This table holds effective electron mass and band gap of 16 crystals that contain yttrium. None of it is measured. I calculated everything with PBE in SIESTA. Before computing the values, I relaxed the structures with PBEsol. The mean atomic mass is not a calculated result. It follows from the formula.

\begin{tabular}{lrrrr}
\hline
crystal & structure & electron mass (mₑ) & band gap (eV) & mean atomic mass (u) \\
\hline
LaYTaNbO8 & P2 & 2.16 & 3.478 & 52.47 \\
YNbO4 & P2/c & 1.87 & 3.337 & 40.97 \\
LaYNb2O8 & P2 & 1.84 & 3.322 & 45.13 \\
Y2GaInO6 & R3 & 0.35 & 2.879 & 45.83 \\
Y2ZrPbO6 & R32 & 0.95 & 1.927 & 57.22 \\
YAlGa2N4 & Pm & 0.22 & 1.765 & 38.92 \\
Y2GaN3 & R3 & 0.33 & 1.672 & 48.26 \\
YAl2Ga4InN8 & Pm & 0.19 & 1.571 & 40.54 \\
YSc2In2N5 & P1 & 0.47 & 1.441 & 47.85 \\
Y2AlGaN4 & Cm & 0.20 & 1.392 & 41.32 \\
YInN2 & Cm & 0.16 & 1.205 & 57.94 \\
YSc2Ga2N5 & R3m & 0.41 & 0.825 & 38.83 \\
YInN2 & Cmmm & 0.13 & 0.806 & 57.94 \\
YGaInN3 & Imm2 & 0.10 & 0.729 & 52.58 \\
Y2MoGeS8 & I-4m2 & 0.50 & 0.597 & 50.24 \\
YAlN2 & P-6m2 & 0.14 & 0.450 & 35.98 \\
\hline
\end{tabular}

LaYTaNbO8 has the largest band gap in the table, 3.478 eV. YAlN2 has the smallest, 0.450 eV. Crystals with a larger band gap mostly have a larger effective electron mass too.

Compare YAl2Ga4InN8 and Y2MoGeS8. The band gap of YAl2Ga4InN8 is larger (1.571 eV against 0.597 eV), but its effective electron mass, 0.19 mₑ, is smaller than that of Y2MoGeS8, 0.50 mₑ. 3 crystals contain niobium. Their band gap averages 3.379 eV, against 1.328 eV for the remaining ones.